## Computed values of volume per atom, maximum zone-centre phonon frequency without LO shift and bulk modulus for crystals that contain gallium

The following table contains volume per atom, maximum zone-centre phonon frequency without LO shift and bulk modulus for 18 crystals that contain gallium. The values were calculated with VASP at the PBEsol level.

<table>
<tr><th>crystal</th><th>volume per atom (Å³)</th><th>max. phonon at Γ, no LO shift (cm⁻¹)</th><th>bulk modulus (GPa)</th></tr>
<tr><td>LiGaSe2 (I-42d)</td><td>23.0</td><td>343.1</td><td>39</td></tr>
<tr><td>KAl2Ga (F-43m)</td><td>21.3</td><td>232.5</td><td>39</td></tr>
<tr><td>GaIn3Sb4 (Amm2)</td><td>33.1</td><td>195.2</td><td>44</td></tr>
<tr><td>Y2ScGaN4 (P-42m)</td><td>15.2</td><td>595.0</td><td>132</td></tr>
<tr><td>Al2Ga3InP6 (P-4m2)</td><td>21.0</td><td>456.7</td><td>82</td></tr>
<tr><td>Ga3Sb2P (Imm2)</td><td>25.4</td><td>346.1</td><td>61</td></tr>
<tr><td>AlGa2P3 (Imm2)</td><td>20.2</td><td>434.0</td><td>86</td></tr>
<tr><td>Al2GaSb2As (P3m1)</td><td>27.1</td><td>353.6</td><td>56</td></tr>
<tr><td>Al3GaSb2As2 (Pm)</td><td>25.9</td><td>347.2</td><td>61</td></tr>
<tr><td>Al2Ga3Sb3As2 (Cm)</td><td>26.3</td><td>338.1</td><td>59</td></tr>
<tr><td>Sc3Zn2GaO8 (R-3m)</td><td>11.5</td><td>637.7</td><td>165</td></tr>
<tr><td>Mg3GaC (Pm-3m)</td><td>16.7</td><td>565.7</td><td>68</td></tr>
<tr><td>AlGa3SbP3 (P3m1)</td><td>22.2</td><td>433.7</td><td>71</td></tr>
<tr><td>Li3Ga2 (R-3m)</td><td>14.6</td><td>407.1</td><td>41</td></tr>
<tr><td>Al2GaNi2 (P3m1)</td><td>13.4</td><td>369.4</td><td>144</td></tr>
<tr><td>GaInBiP (Pmm2)</td><td>28.2</td><td>285.8</td><td>51</td></tr>
<tr><td>Ga2InAs2P (I-4m2)</td><td>23.5</td><td>333.6</td><td>68</td></tr>
<tr><td>GaBAsP (Pmm2)</td><td>16.6</td><td>641.3</td><td>107</td></tr>
</table>

Among the crystals listed, GaBAsP has the highest maximum zone-centre phonon frequency without LO shift, at 641.3 cm⁻¹, and GaIn3Sb4 the lowest, at 195.2 cm⁻¹. Crystals with a higher maximum zone-centre phonon frequency without LO shift tend to have a higher bulk modulus as well. An exception is formed by Li3Ga2 and Ga2InAs2P: the maximum zone-centre phonon frequency without LO shift of Li3Ga2 (407.1 cm⁻¹) is higher than that of Ga2InAs2P (333.6 cm⁻¹), yet its bulk modulus (41 GPa) is lower than that of Ga2InAs2P (68 GPa). The maximum zone-centre phonon frequency without LO shift of Sc3Zn2GaO8 (637.7 cm⁻¹) is nearly the same as that of GaBAsP (641.3 cm⁻¹), but the bulk modulus differs clearly: 165 GPa against 107 GPa. The 4 crystals that contain indium have a mean maximum zone-centre phonon frequency without LO shift of 317.8 cm⁻¹, the others one of 431.8 cm⁻¹.